Crystals that contain nitrogen: density and minimum direct gap

The density and minimum direct gap given here for 17 crystals that contain nitrogen are calculated values (RPBE, SIESTA).

| crystal | structure | density (g/cm³) | minimum direct gap (eV) |
|---|---|---|---|
| AlIn3N4 | Pmm2 | 5.909 | 0.27 |
| AlIn3N4 | Cm | 5.891 | 0.34 |
| Sc3AlN4 | Cmmm | 4.110 | 0.37 |
| Y2ScAlN4 | P2/m | 5.003 | 0.37 |
| Ga3InN4 | Pm | 5.974 | 0.80 |
| AlIn2N3 | Cmc2_1 | 5.747 | 0.91 |
| Ta3VN4O4 | Cm | 7.345 | 1.31 |
| YGa3N4 | Pm | 5.344 | 1.38 |
| Sc3Al2N5 | C2/m | 4.066 | 1.59 |
| Sc2InN3 | Immm | 5.532 | 1.66 |
| AlGa5N6 | Cm | 5.342 | 1.99 |
| Ga3AlN4 | P3m1 | 5.148 | 2.12 |
| Ga3AlN4 | Pm | 5.152 | 2.20 |
| GaAlN2 | R3m | 4.526 | 2.57 |
| Si3N4 | Fd-3m | 3.887 | 3.31 |
| AlN | wurtzite | 3.166 | 4.10 |
| AlN | zinc blende | 3.162 | 4.15 |

The density tends to decrease as the minimum direct gap increases: crystals whose minimum direct gap is larger mostly have a lower density. An exception is Sc2InN3: its minimum direct gap is larger than that of Sc3AlN4 (1.66 eV against 0.37 eV), yet its density is higher (5.532 g/cm³ against 4.110 g/cm³).